Crystals of space group R3m that contain sulfur: calculated density, volume per atom and band gap

This table holds calculated values, not measured ones: the density, volume per atom and band gap of 17 crystals of space group R3m that contain sulfur, obtained with LDA in GPAW 26.7.0. Unlike the other columns, the mean atomic mass follows from the formula alone. As a rule, LDA underestimates volumes slightly and therefore overestimates densities slightly.

```
crystal    density (g/cm³)  volume per atom (Å³)  mean atomic mass (u)  band gap (eV)
ZnHgS2                6.40                21.421                 82.52          0.362
AlAgSeS               4.59                22.220                 61.47          0.000
TaTeS                 8.70                21.671                113.54          0.000
MgPbS2                4.59                26.740                 73.91          1.033
NbSeS                 5.88                19.188                 67.98          0.000
GaS                   4.07                20.768                 50.89          1.300
MgCdSeS               4.21                24.417                 61.94          1.558
MoTeS                 7.08                19.994                 85.20          0.348
MoS2                  5.26                16.830                 53.36          0.692
ZnBeS2                3.55                16.181                 34.63          2.596
Al2CS                 2.71                14.991                 24.51          0.756
ZnAlPS                3.35                19.270                 38.85          1.951
VCu3SeS3              4.65                18.587                 52.09          0.946
MgZnS2                3.17                20.125                 38.45          2.398
NbAg3TeS3             5.20                25.535                 80.04          1.375
Mg2TeS                3.25                26.621                 52.07          1.394
MgSnSeS               4.89                21.551                 63.51          0.290
```

Crystals with a higher density mostly have a smaller band gap. The tendency does not hold for MgCdSeS and Al2CS. The density of MgCdSeS is 4.21 g/cm³ and that of Al2CS is 2.71 g/cm³, but the band gap of MgCdSeS, 1.558 eV, is larger than the 0.756 eV of Al2CS.